For 6 crystals that contain strontium I have put together the formation energy, maximum atomic spin moment and volume per atom below. None of these numbers are measured. They come from PBE+U calculations run in VASP. The mean atomic mass is fixed by the formula, so it is not something the calculations produced.

\begin{tabular}{lrrrrr}
\hline
crystal & structure & formation energy (eV/atom) & max. spin moment of an atom (μB) & volume per atom (Å³) & mean atomic mass (u) \\
\hline
Sr2EuWO6 & P2\_1/c & -2.993 & 6.70 & 15.3 & 60.7 \\
SrTa2Ni2O7 & I4/mmm & -2.543 & 0.97 & 12.7 & 56.6 \\
Sr3CoRuO7 & I4mm & -2.345 & 2.87 & 13.5 & 44.6 \\
Sr3Ni2MoO9 & P6\_3/mmc & -2.247 & 1.51 & 12.4 & 41.3 \\
SrMnO3 & C222\_1 & -2.507 & 2.99 & 12.2 & 38.1 \\
SrFeCuF6 & P-31c & -2.861 & 4.01 & 15.0 & 35.7 \\
\hline
\end{tabular}

There is a tendency for a larger volume per atom to go with a lower formation energy. It is a tendency, not a strict rule. Compare Sr3CoRuO7 with SrTa2Ni2O7: the volume per atom is 13.5 Å³ for Sr3CoRuO7 and 12.7 Å³ for SrTa2Ni2O7, so Sr3CoRuO7 has the larger volume per atom. Even so, its formation energy of -2.345 eV/atom is higher than the -2.543 eV/atom of SrTa2Ni2O7.